This entry collects ionisation energy, minimum direct gap, mean nearest-neighbour distance and electron affinity for 15 sheets that contain lead. The values come from PBEsol calculations carried out in VASP 6.6.1.

| crystal | ionisation energy (eV) | minimum direct gap (eV) | mean nearest-neighbour distance (Å) | electron affinity (eV) |
|---|---|---|---|---|
| ZnPbCl6 | 7.92 | 1.78 | 2.4625 | 6.14 |
| Cd3SiPb2Cl18 | 7.64 | 1.52 | 2.4625 | 6.12 |
| Hg3SiPb2Cl18 | 7.43 | 1.34 | 2.4676 | 6.09 |
| PbBi2Se4 | 5.95 | 1.09 | 2.9245 | 5.10 |
| PbAsSe | 5.73 | 0.86 | 2.5522 | 4.90 |
| Pb2BrN | 5.74 | 1.03 | 2.4468 | 4.78 |
| PbSb2Te4 | 5.07 | 1.00 | 3.0627 | 4.36 |
| PbCl2 | 7.23 | 3.59 | 2.8928 | 4.27 |
| PbPTe3 | 5.08 | 1.14 | 2.5813 | 4.05 |
| PbPS3 | 6.02 | 2.27 | 2.2239 | 3.92 |
| Pb2TeSe | 4.45 | 0.93 | 2.8950 | 3.61 |
| Mg2PbBr6 | 6.76 | 3.68 | 2.7071 | 3.46 |
| Pb3SO6 | 5.99 | 2.79 | 1.8904 | 3.30 |
| PbSO4 | 7.17 | 3.92 | 1.6466 | 3.25 |
| SnPbSeS | 4.24 | 0.85 | 2.6672 | 3.17 |

Crystals with a larger minimum direct gap generally have a higher ionisation energy as well, though not without exception. Compare Mg2PbBr6 and ZnPbCl6: the minimum direct gap is larger for Mg2PbBr6 (3.68 eV as opposed to 1.78 eV), yet the ionisation energy of Mg2PbBr6 is lower, at 6.76 eV against 7.92 eV. With nearly identical minimum direct gap (0.86 eV for PbAsSe, 0.85 eV for SnPbSeS), the two crystals still show a clear difference in ionisation energy: 5.73 eV and 4.24 eV respectively. In terms of minimum direct gap, PbSO4 comes top with 3.92 eV and SnPbSeS bottom with 0.85 eV.